The following table holds 14 crystals of space group C2/m that contain oxygen together with their volume per atom and band gap, all calculated by me with r2SCAN in GPAW.

```
crystal     volume per atom (Å³)  band gap (eV)
Na2CO3                     11.28          4.842
HfSi3O8                     8.95          4.086
KCO2                       14.99          3.904
ZrSi2GeO8                   9.40          3.697
ZrSi3O8                     8.97          3.662
SiGe3O8                     8.96          3.070
Ti4Pb2O9F2                 12.45          2.713
LaAl2Cu3O6                 12.23          2.232
TiSi3O8                     8.49          2.224
CoH4Cl2O2                  11.90          1.607
In3WMo2O12                 12.03          0.314
NbO2                       13.43          0.000
Co3PdPt2O6                 10.30          0.000
WCO                         9.42          0.000
```

The volume per atom is largest for KCO2, with 14.99 Å³, and smallest for TiSi3O8, with 8.49 Å³. I looked for a connection between the band gap and the volume per atom but see none that is clear. When I follow one element down its group, the volume per atom does not move consistently up or down: TiSi3O8 8.49 Å³, ZrSi3O8 8.97 Å³, HfSi3O8 8.95 Å³.